For each of 12 films that contain copper, the following table gives the maximum atomic spin moment and density of states near the Fermi level as calculated with LDA in SIESTA. The geometries used here come from an earlier relaxation with PBEsol.

| crystal | crystal structure | film | max. spin moment of an atom (μB) | DOS within 0.2 eV of the Fermi level (states/eV per atom) |
|---|---|---|---|---|
| RbCuBr3(010) | Pbcn | 6.1 Å | 0.0 | 0.86 |
| Ti3Al3Cu3Ir(11-20) | – | 8 Å, Ti at the surface | 0.0 | 0.90 |
| Al2CoCu(110) | P4/mmm | 6.1 Å | 0.0 | 0.58 |
| NiCu(001) | C2/m | 15.4 Å | 0.2 | 1.15 |
| NiCu3Ru(110) | I4mm | 3.6 Å | 0.4 | 1.28 |
| Ni2Cu3(100) | C2/m | 3.6 Å | 0.4 | 1.12 |
| Ti3CuAu2(110) | – | 7 Å, Cu at the surface | 0.7 | 1.38 |
| AlCo2Cu2(110) | Imm2 | 6.2 Å | 1.5 | 0.85 |
| Al3Co3Cu3Ir(11-20) | – | 8 Å, Co at the surface | 1.5 | 0.82 |
| Co2NiCu2(001) | Immm | 12.4 Å | 1.7 | 1.29 |
| Co2Ni2Cu(10-11) | R-3m | 8.5 Å | 1.8 | 1.24 |
| Sr2CoCu2S2O2(100) | I4/mmm | 7.6 Å | 2.2 | 0.44 |

Comparing the density of states near the Fermi level with the maximum atomic spin moment across the table reveals no systematic trend. The 6 crystals that contain cobalt have a mean maximum atomic spin moment of 1.4 μB, compared with 0.3 μB for the rest.